# Computed volume per atom and transverse speed of sound of crystals that contain cobalt

Calculations with SevenNet-0 in SevenNet were carried out for 15 crystals that contain cobalt. The table lists the resulting volume per atom and transverse speed of sound. The results said nothing about whether all of these crystals could be made. Several were purely hypothetical.

```
crystal      structure  volume per atom (Å³)  transverse speed of sound (km/s)
Cr3FeCo2O8        R-3m                10.961                               3.0
CoNi8           I4/mmm                10.834                               3.0
Li2CoGeO4         P2/m                 9.218                               3.0
SrCaCo2O4       I4/mmm                13.100                               2.8
MnCoAs2P2         P2/m                14.418                               2.7
MnFe3Co2         P-3m1                10.789                               2.6
TaV2Co6Ni3        R-3m                11.421                               2.5
CoCu           WC type                11.434                               2.3
CoCu                C2                11.432                               2.3
Fe3Co2Pt        P4/mmm                12.177                               2.3
Ba2CoReO6        Fm-3m                13.753                               2.1
CoPtSiGe            Pm                14.067                               2.0
Co3Ag5Ru2        P-6m2                15.182                               1.9
CoSiGe          P4/nmm                13.948                               1.8
In6CoCu2Au3       P2/m                21.099                               1.2
```

As a rule, where the transverse speed of sound was higher, the volume per atom was smaller. MnCoAs2P2 and CoCu (WC type) went against this trend. MnCoAs2P2 had the higher transverse speed of sound of the two (2.7 km/s against 2.3 km/s), yet its volume per atom was larger: 14.418 Å³ against 11.434 Å³. The volume per atom ranged from 9.218 Å³ for Li2CoGeO4 to 21.099 Å³ for In6CoCu2Au3.